### Computed volume per atom and bulk modulus for crystals that contain oxygen

Calculated values of volume per atom and bulk modulus are given below for 10 crystals that contain oxygen. All calculations were performed with SevenNet-l3i5+D3(BJ) in SevenNet.

\begin{tabular}{lrr}
\hline
crystal & volume per atom (Å³) & bulk modulus (GPa) \\
\hline
MgZn2CdO4 (Pm) & 13.1 & 120.98 \\
Ge3SnBi4O14 (R-3m) & 12.6 & 183.81 \\
ZrHfO4 (I4\_1/a) & 11.3 & 177.53 \\
LaYTa2O8 (P2) & 13.1 & 139.43 \\
ScAlCu2O4 (P-3m1) & 11.3 & 155.95 \\
Zn4SiGeO8 (I-4) & 12.0 & 124.77 \\
Al3InO6 (R3) & 9.6 & 209.03 \\
GeSnO4 (Cmmm) & 11.0 & 201.94 \\
Sr3TaGa3Si2O14 (P321) & 13.3 & 100.12 \\
KAuO2 (P2\_1/c) & 16.2 & 58.01 \\
\hline
\end{tabular}

In general, the volume per atom is smaller where the bulk modulus is higher. Not all crystals follow this pattern. For Ge3SnBi4O14, the bulk modulus is 183.81 GPa and thus higher than the 155.95 GPa of ScAlCu2O4, while the volume per atom of Ge3SnBi4O14 (12.6 Å³) is larger than that of ScAlCu2O4 (11.3 Å³). KAuO2 shows the largest volume per atom of the table and Al3InO6 the smallest.